This table gives calculated distance to the site's neighbours, change in volume per atom and density of states near the Fermi level of 7 point defects in crystals that contain tungsten. The calculations were done with PBEsol in the unnamed code.

| crystal | crystal structure | defect | mean distance to neighbours (Å) | change in volume (%) | DOS within 0.4 eV of the Fermi level (states/eV per atom) |
|---|---|---|---|---|---|
| TiWO5 | Pmn2_1 | 5% F | 2.0301 | -0.5 | 0.13 |
| WB3 | R-3m | 12.5% V | 2.2880 | -0.9 | 0.10 |
| WN | WC type | 12.5% La | 2.4123 | 7.5 | 0.45 |
| ThWB4 | Cmmm | Mo-doped, cell of 24 atoms | 2.4302 | -0.1 | 0.32 |
| W6MoN7 | P-6m2 | 4.76% Cl | 2.4461 | 2.6 | 0.50 |
| Ir3W | P6_3/mmc | Ru-doped, cell of 24 atoms | 2.7133 | -0.2 | 0.52 |
| TiWSiGe | Pmm2 | Nb-doped, cell of 32 atoms | 2.8181 | 0.7 | 0.48 |

In general, the distance to the site's neighbours increases with the density of states near the Fermi level, though not in every case. TiWO5 with 5% F and WB3 with 12.5% V go against this. TiWO5 with 5% F has the higher density of states near the Fermi level (0.13 states/eV per atom against 0.10 states/eV per atom), yet its distance to the site's neighbours, 2.0301 Å, is smaller than that of WB3 with 12.5% V, 2.2880 Å. The highest density of states near the Fermi level belongs to Ru-doped Ir3W with 0.52 states/eV per atom, the lowest density of states near the Fermi level to WB3 with 12.5% V with 0.10 states/eV per atom.